### Table of calculated maximum shift of a host atom, outward shift of the neighbours and defect formation energy: point defects in crystals that contain barium

The table reports maximum shift of a host atom, outward shift of the neighbours and defect formation energy for 7 point defects in crystals that contain barium. These values were not measured but calculated, with r2SCAN+D3(BJ) in the unnamed plane-wave code.

```json
[
  {"crystal": "Ba3MgTaNbO9", "crystal structure": "P3m1", "defect": "Ba vacancy (site 1 of 3), cell of 29 atoms", "max. shift of a host atom (Å)": 0.167, "mean outward shift of neighbours (Å)": 0.0, "defect formation energy (eV)": 10.3},
  {"crystal": "Ba2LaTaO6", "crystal structure": "R-3", "defect": "Ba vacancy, cell of 29 atoms", "max. shift of a host atom (Å)": 0.178, "mean outward shift of neighbours (Å)": 0.2, "defect formation energy (eV)": 9.5},
  {"crystal": "Ba2TiSnO6", "crystal structure": "Fm-3m", "defect": "O vacancy, cell of 29 atoms", "max. shift of a host atom (Å)": 0.253, "mean outward shift of neighbours (Å)": 0.0, "defect formation energy (eV)": 4.3},
  {"crystal": "Ba2CuHgS4", "crystal structure": "P4/mmm", "defect": "Hg vacancy, cell of 31 atoms", "max. shift of a host atom (Å)": 0.629, "mean outward shift of neighbours (Å)": 0.3, "defect formation energy (eV)": 1.6},
  {"crystal": "AcBa3", "crystal structure": "P6_3/mmc", "defect": "Ac vacancy, cell of 23 atoms", "max. shift of a host atom (Å)": 0.117, "mean outward shift of neighbours (Å)": 0.0, "defect formation energy (eV)": 1.0},
  {"crystal": "BaCaAu2Sb2", "crystal structure": "P-3m1", "defect": "Au vacancy, cell of 23 atoms", "max. shift of a host atom (Å)": 0.150, "mean outward shift of neighbours (Å)": -0.1, "defect formation energy (eV)": 0.8},
  {"crystal": "BaAgBi", "crystal structure": "P6_3/mmc", "defect": "Ag vacancy, cell of 23 atoms", "max. shift of a host atom (Å)": 0.060, "mean outward shift of neighbours (Å)": -0.1, "defect formation energy (eV)": 0.4}
]
```

The largest maximum shift of a host atom in the table is found for the Hg vacancy in Ba2CuHgS4 (0.629 Å), and the smallest maximum shift of a host atom for the Ag vacancy in BaAgBi (0.060 Å). Crystals with a larger maximum shift of a host atom tend to have a larger outward shift of the neighbours as well. Counter to the trend, the O vacancy in Ba2TiSnO6 shows an outward shift of the neighbours of 0.0 Å, which is smaller than the 0.2 Å found for the Ba vacancy in Ba2LaTaO6, even though the O vacancy in Ba2TiSnO6 has the larger maximum shift of a host atom (0.253 Å against 0.178 Å). The defect energies are stated for neutral defects, with atoms exchanged with the pure elements.